The table below lists the band gaps of 9 crystals of space group P6_3/mmc, as calculated with LDA in FLEUR. Before these calculations, the structures were relaxed with a different method, rev-vdW-DF2. Unlike the other columns, the mean atomic mass is not calculated but obtained from the formula of each crystal.

```
crystal  band gap (eV)  mean atomic mass (u)
BN                3.36                  12.4
AlN               1.80                  20.5
GaS               1.37                  50.9
WO2               1.03                  71.9
SiC               0.70                  20.0
VTe2              0.00                 102.0
GaTe              0.00                  98.7
BAs               0.00                  42.9
HfTe2             0.00                 144.6
```

The band gap and the mean atomic mass tend to move in opposite directions: where the band gap is larger, the mean atomic mass is mostly lower. One exception is GaS. Its band gap of 1.37 eV exceeds the 0.70 eV of SiC, while its mean atomic mass, at 50.9 u, is higher than that of SiC, at 20.0 u. WO2 and BAs provide another counterexample. With 1.03 eV against 0.00 eV, WO2 has the larger band gap of the two, but its mean atomic mass, 71.9 u, is higher than the value of 42.9 u for BAs. With LDA, calculated band gaps generally come out smaller than measured ones.